## The change in volume per atom, substitution energy and distance to the site's neighbours of iron-doped crystals

Calculations with MACE-MPA-0 in MACE 0.3.16 gave the change in volume per atom, substitution energy and distance to the site's neighbours of 19 iron-doped crystals. The table below shows the results.

| crystal | crystal structure | defect | change in volume (%) | substitution energy (eV) | mean distance to neighbours (Å) |
|---|---|---|---|---|---|
| Al3NiCuPt | R3m | Fe-doped, cell of 24 atoms | 0.74 | 0.394 | 2.7539 |
| Cr23C6 | Fm-3m | Fe-doped, cell of 29 atoms | 0.09 | 0.103 | 2.5139 |
| SiC | P6_3mc | Fe-doped, cell of 48 atoms | 0.00 | 2.834 | 1.9273 |
| HfCo2Sn | Heusler | Fe-doped, cell of 32 atoms | -0.11 | 0.202 | 2.6791 |
| Ni4Pt4Si5Ge3 | Pm | Fe-doped, cell of 32 atoms | -0.16 | 0.088 | 2.5710 |
| V15Ru | Pm-3m | Fe-doped, cell of 32 atoms | -0.51 | -0.260 | 2.5608 |
| CuSn | NiAs type | Fe-doped, cell of 32 atoms | -0.53 | 0.443 | 2.6367 |
| LiPd2Sn | Heusler | Fe-doped, cell of 32 atoms | -0.70 | 1.756 | 2.7327 |
| GaAs | zinc blende | Fe-doped, cell of 32 atoms | -0.76 | 1.480 | 2.4024 |
| AlRh | CsCl type | Fe-doped, cell of 32 atoms | -0.79 | 1.481 | 2.5312 |
| Al6Cu2Ru | P-3m1 | Fe-doped, cell of 36 atoms | -0.81 | 0.905 | 2.4542 |
| V3Si | Pm-3n | Fe-doped, cell of 32 atoms | -0.89 | -0.023 | 2.6948 |
| WSi2 | I4/mmm | Fe-doped, cell of 27 atoms | -0.95 | 1.002 | 2.5963 |
| Al2Cu | I4/mcm | Fe-doped, cell of 24 atoms | -1.01 | -0.574 | 2.4855 |
| CaAl2Si2 | P-3m1 | Fe-doped, cell of 30 atoms | -1.03 | 0.603 | 2.3909 |
| PtSi | Pnma | Fe-doped, cell of 32 atoms | -1.08 | 0.526 | 2.5851 |
| Al4Cu | I4/mmm | Fe-doped, cell of 25 atoms | -1.45 | -0.485 | 2.6289 |
| ScPtSb | half-Heusler | Fe-doped, cell of 24 atoms | -1.47 | 2.536 | 2.6398 |
| TaAl3 | Cu3Au type | Fe-doped, cell of 32 atoms | -1.70 | -1.006 | 2.7514 |

These crystals show no clear trend in the change in volume per atom with the substitution energy. Of the crystals in the table, Fe-doped Al3NiCuPt has the largest change in volume per atom, at 0.74 %. Fe-doped TaAl3 has the smallest, at -1.70 %.

All defects here are neutral, and their energies refer to atoms exchanged with the pure elements.